## Crystals of space group Cmcm: density and formation energy

The table contains 9 crystals of space group Cmcm together with their density and formation energy, which were calculated with PET-OMat-S in UPET. The mean atomic mass in the table was not a result of the calculations but followed directly from the formula of each crystal.

| crystal | mean atomic mass (u) | density (g/cm³) | formation energy (eV/atom) |
|---|---|---|---|
| YCrGe2 | 72 | 5.9 | -0.298 |
| Fe2Ni | 57 | 8.2 | 0.011 |
| LaMnSi2 | 63 | 5.6 | -0.616 |
| Ca2InN | 52 | 3.9 | -0.721 |
| Ca3SnH2 | 40 | 3.0 | -0.637 |
| K2LiP | 29 | 1.7 | -0.395 |
| ZrTa2C3 | 82 | 11.5 | -0.757 |
| WC | 98 | 13.9 | 0.347 |
| TiNb2N3 | 46 | 7.2 | -1.272 |

I found that a higher density usually went together with a higher mean atomic mass. The trend was broken by Fe2Ni and YCrGe2: although the density of Fe2Ni (8.2 g/cm³) was higher than that of YCrGe2 (5.9 g/cm³), its mean atomic mass (57 u) was lower than that of YCrGe2 (72 u). Although its atoms were heavier, YCrGe2 was less dense than Fe2Ni because they took up more room, with a volume per atom of 20.01 Å³ against 11.45 Å³. WC came out with the highest density, 13.9 g/cm³, and K2LiP with the lowest density, 1.7 g/cm³.